# Results for crystals of space group Pmc2_1 that contain tellurium: lattice parameter b, mean nearest-neighbour distance and minimum direct gap

I calculated the lattice parameter b, mean nearest-neighbour distance and minimum direct gap of 6 crystals of space group Pmc2_1 that contain tellurium with r2SCAN, using the unnamed plane-wave code, and the values are collected below. I list the mean atomic mass for reference. It comes from the formula, not from the calculations.

| crystal | mean atomic mass (u) | b (Å) | mean nearest-neighbour distance (Å) | minimum direct gap (eV) |
|---|---|---|---|---|
| ZnBeTe2 | 82.4 | 7.20 | 2.50 | 2.333 |
| MgZnTe2 | 86.2 | 7.73 | 2.69 | 2.168 |
| ZnCdTe2 | 108.2 | 7.77 | 2.70 | 1.397 |
| MgCdTe2 | 98.0 | 7.96 | 2.81 | 2.063 |
| HgCdTe2 | 142.1 | 8.02 | 2.84 | 0.333 |
| CdPbTe2 | 143.7 | 9.71 | 2.89 | 1.823 |

Of all entries, CdPbTe2 shows the largest lattice parameter b, at 9.71 Å, while the smallest lattice parameter b belongs to ZnBeTe2, at 7.20 Å. I find the same order of crystals whether I sort by mean nearest-neighbour distance or by lattice parameter b. The mean lattice parameter b is 7.57 Å for the 3 crystals that contain zinc and 8.56 Å for the remaining ones.